Grüneisen parameter and band gap of crystals that contain magnesium

Below are 17 crystals that contain magnesium with their Grüneisen parameter and band gap, calculated with PBEsol using VASP. The mean atomic mass comes straight from the formula, not from the calculations.

| crystal | mean atomic mass (u) | Grüneisen parameter at 300 K | band gap (eV) |
|---|---|---|---|
| MgHgS2 (P-4m2) | 72.25 | 0.247 | 1.1 |
| MgHgTe2 (P-4m2) | 120.02 | 0.367 | 0.6 |
| MgZn3O4 (P-43m) | 35.56 | 0.593 | 1.2 |
| CaMgC2O6 (R-3) | 18.44 | 1.011 | 5.0 |
| MgSnB2O6 (R-3) | 26.06 | 1.063 | 3.8 |
| Ca2MgC3N6 (C2/m) | 18.71 | 1.081 | 3.6 |
| SrMg2 (P6_3/mmc) | 45.41 | 1.318 | 0.0 |
| LaMg3 (Fm-3m) | 52.96 | 1.357 | 0.0 |
| NaMgAs (P4/nmm) | 40.74 | 1.437 | 1.0 |
| Ca2MgPd2 (Immm) | 63.46 | 1.438 | 0.0 |
| Li2MgPb (Heusler) | 61.35 | 1.607 | 0.0 |
| MgRh (CsCl type) | 63.61 | 1.759 | 0.0 |
| Mg4Ag4Sb3As (P-43m) | 80.74 | 1.912 | 0.0 |
| MgCdSe2 (R-3m) | 73.66 | 1.973 | 0.5 |
| MgAgAs (half-Heusler) | 69.03 | 2.076 | 0.0 |
| MgAg3 (Cu3Au type) | 86.98 | 2.226 | 0.0 |
| Mg4AgAu3 (Im-3m) | 99.50 | 2.256 | 0.0 |

Crystals with a larger Grüneisen parameter tend to have a smaller band gap. MgCdSe2 and SrMg2 run the other way. The Grüneisen parameter of MgCdSe2, at 1.973, is larger than the 1.318 of SrMg2, yet the band gap of MgCdSe2 is larger, at 0.5 eV against 0.0 eV. Likewise, Ca2MgC3N6 has a larger Grüneisen parameter than MgHgTe2, at 1.081 against 0.367, and still a larger band gap, at 3.6 eV against 0.6 eV. The range of Grüneisen parameter runs from 0.247 for MgHgS2 up to 2.256 for Mg4AgAu3.

With PBEsol, band gaps usually come out smaller than in measurements.